**Crystals that contain germanium: volume per atom and minimum direct gap**

Here is what I got for 9 crystals that contain germanium. The table lists their volume per atom and minimum direct gap, all calculated with PBEsol in GPAW 26.7.0.

```
crystal,structure,volume per atom (Å³),minimum direct gap (eV)
GeO2,Fd-3m,21.459,2.42
SiGe2,P-3m1,21.936,0.66
ZrTiGe2O6,R3m,13.060,2.62
HfNiGe,half-Heusler,16.233,1.22
HfGe2N4,R3m,11.238,1.00
Si15Ge,Amm2,20.287,0.56
HfGeO3,Amm2,13.806,2.97
Sc2Ge2O7,Fd-3m,10.121,3.84
Si5Ge6Pb,C2,22.739,0.49
```

Si5Ge6Pb has the largest volume per atom in the table at 22.739 Å³, and Sc2Ge2O7 has the smallest volume per atom at 10.121 Å³. In general, the volume per atom goes down as the minimum direct gap goes up. Where the minimum direct gap is larger, the volume per atom tends to be smaller. One case that doesn't fit is GeO2 compared with HfGe2N4. The minimum direct gap of GeO2 is 2.42 eV and that of HfGe2N4 is 1.00 eV, but the volume per atom of GeO2 (21.459 Å³) is larger than the 11.238 Å³ of HfGe2N4. The mean volume per atom is 21.654 Å³ among the 3 crystals that contain silicon, against 14.319 Å³ among those that don't.